## Calculated distance to the site's neighbours and change in volume per atom of point defects in crystals that contain gallium

So far I have finished 10 point defects in crystals that contain gallium. The table shows their distance to the site's neighbours and change in volume per atom, all calculated with r2SCAN in VASP.

```
crystal     crystal structure                      defect  mean distance to neighbours (Å)  change in volume (%)
Ga4PN3                  P-43m  Se-doped, cell of 32 atoms                           2.4420                  4.72
ZnGa2S4                   I-4  Sb-doped, cell of 35 atoms                           2.6918                  4.51
Ga3PN2                     R3  Sn-doped, cell of 24 atoms                           2.3421                  3.05
Al5Ga3N8                   Cm                     12.5% C                           1.9861                  2.10
GaAlAs2                  P3m1  Pb-doped, cell of 48 atoms                           2.7183                  1.85
Al2Ga3N5                I-4m2                      25% Zn                           2.0186                  1.53
AgGaS2                  I-42d                      25% Zn                           2.3596                  0.29
AlGa2SbAs2                 Cm                    8.33% Ge                           2.4333                  0.05
GaIn4As5                  R3m  Ge-doped, cell of 30 atoms                           2.5962                  0.04
Ga2SbAs                   R3m  Se-doped, cell of 32 atoms                           2.5860                 −0.24
```

Of the crystals in the table, Se-doped Ga4PN3 has the largest change in volume per atom (4.72 %) and Se-doped Ga2SbAs the smallest change in volume per atom (−0.24 %). Knowing the change in volume per atom of a crystal here tells me little about its distance to the site's neighbours. For the 4 entries that contain arsenic, I get a mean change in volume per atom of 0.43 %. The other crystals give a mean of 2.70 %.